Results for point defects in crystals that contain oxygen: distance to the site's neighbours, change in volume per atom and gap between filled and empty levels

The table lists the distance to the site's neighbours, change in volume per atom and gap between filled and empty levels of 13 point defects in crystals that contain oxygen, calculated with r2SCAN in the unnamed code.

\begin{tabular}{lrrrrr}
\hline
crystal & crystal structure & defect & mean distance to neighbours (Å) & change in volume (\%) & gap between filled and empty levels (eV) \\
\hline
SrSnO3 & Imma & Ge-doped, cell of 30 atoms & 1.932 & -2.74 & 2.342 \\
In2Si2O7 & C2/m & Zn-doped, cell of 33 atoms & 2.122 & -1.13 & 0.000 \\
CaTiGeO5 & C2/c & V-doped, cell of 32 atoms & 1.948 & -1.04 & 1.167 \\
ThHf2O6 & P-31m & 2.78\% N & 2.245 & 0.36 & 1.718 \\
GaCuO2 & Pna2\_1 & Ge-doped, cell of 32 atoms & 1.780 & 0.44 & 0.000 \\
SnO2 & P4\_2/mnm & N-doped, cell of 48 atoms & 2.109 & 0.52 & 1.806 \\
HfO2 & Pbca & F-doped, cell of 48 atoms & 2.310 & 0.54 & 0.000 \\
ZrHfO4 & I-4m2 & 11.1\% Y & 2.222 & 1.08 & 0.000 \\
MgZnSiGeO6 & R3 & Ga-doped, cell of 40 atoms & 2.159 & 1.84 & 0.000 \\
Sr2Ti3O8 & C2/m & In-doped, cell of 26 atoms & 2.178 & 3.61 & 0.900 \\
Al4Bi2O9 & Pbam & Cd-doped, cell of 30 atoms & 2.179 & 5.16 & 0.000 \\
AlWO4 & C2/m & Br-doped, cell of 36 atoms & 2.361 & 5.59 & 0.181 \\
Ca2SiO4 & I4/mmm & 5\% Se & 2.312 & 8.52 & 4.510 \\
\hline
\end{tabular}

A larger distance to the site's neighbours mostly goes with a larger change in volume per atom. An exception is ThHf2O6 with 2.78% N: its distance to the site's neighbours is larger than that of Ga-doped MgZnSiGeO6 (2.245 Å against 2.159 Å), yet its change in volume per atom is smaller (0.36 % against 1.84 %). Nearly equal in distance to the site's neighbours (2.310 Å and 2.312 Å), F-doped HfO2 and Ca2SiO4 with 5% Se differ clearly in change in volume per atom (0.54 % and 8.52 %).